For 7 sheets that contain phosphorus, mean nearest-neighbour distance, electron affinity and ionisation energy were calculated with r2SCAN, using GPAW. The results are tabulated below.

```
crystal   mean nearest-neighbour distance (Å)  electron affinity (eV)  ionisation energy (eV)
BP                                       1.85                    4.18                   5.276
GaP                                      2.26                    3.75                   5.547
Ga3P2N                                   2.00                    3.58                   5.118
AlP                                      2.26                    2.74                   5.546
CrPS4                                    2.11                    4.73                   6.163
GeP                                      2.34                    3.97                   5.922
Cr2AsPS8                                 2.16                    5.38                   6.230
```

In most pairs of crystals, the one with the higher ionisation energy also has the larger electron affinity. Compare GaP and BP: ionisation energy is 5.547 eV and 5.276 eV, electron affinity is 3.75 eV and 4.18 eV. So GaP has the higher ionisation energy but the smaller electron affinity. Cr2AsPS8 has the highest ionisation energy, 6.230 eV. Ga3P2N has the lowest, 5.118 eV.